Here we turn to 11 point defects in crystals that contain selenium. Their density of states near the Fermi level and distance to the site's neighbours, as calculated with PBE in GPAW 26.7.0, are listed in the table that follows.

```
crystal	crystal structure	defect	DOS within 0.4 eV of the Fermi level (states/eV per atom)	mean distance to neighbours (Å)
NbSe2	–	12.5% As, sheet	0.763	2.5743
PdSe2	Pa-3	Bi-doped, cell of 24 atoms	0.552	2.7381
Ti3SeS2	P-6m2	16.7% V	0.511	2.4803
NiAsSe	P2_13	Ge-doped, cell of 24 atoms	0.488	2.4616
TaSe2	–	14.3% Sb, sheet	0.448	2.8075
ZrTeSe	–	14.3% Bi, sheet	0.384	3.1074
HfTaSe4	–	4.17% Cl, sheet	0.302	2.7393
NbSbSe4	–	16.7% Pb, sheet	0.287	3.0024
GaInSe3	–	25% Pb, sheet	0.135	2.9175
Cd3Te2Se	C222	Ga-doped, cell of 24 atoms	0.115	2.8127
PtSe2	–	8.33% Bi, sheet	0.094	2.8436
```

On the whole, crystals with a larger distance to the site's neighbours tend to have a lower density of states near the Fermi level, although the trend is not without exceptions. ZrTeSe with 14.3% Bi is one case that doesn't fit. Its distance to the site's neighbours of 3.1074 Å is larger than the 2.8127 Å of Ga-doped Cd3Te2Se. Its density of states near the Fermi level of 0.384 states/eV per atom is higher than the 0.115 states/eV per atom of Ga-doped Cd3Te2Se. Of the crystals in the table, NbSe2 with 12.5% As has the highest density of states near the Fermi level, 0.763 states/eV per atom, and PtSe2 with 8.33% Bi the lowest, 0.094 states/eV per atom. Although the distance to the site's neighbours of TaSe2 with 14.3% Sb, 2.8075 Å, is close to that of Ga-doped Cd3Te2Se, 2.8127 Å, the density of states near the Fermi level of the two is clearly different: 0.448 states/eV per atom against 0.115 states/eV per atom.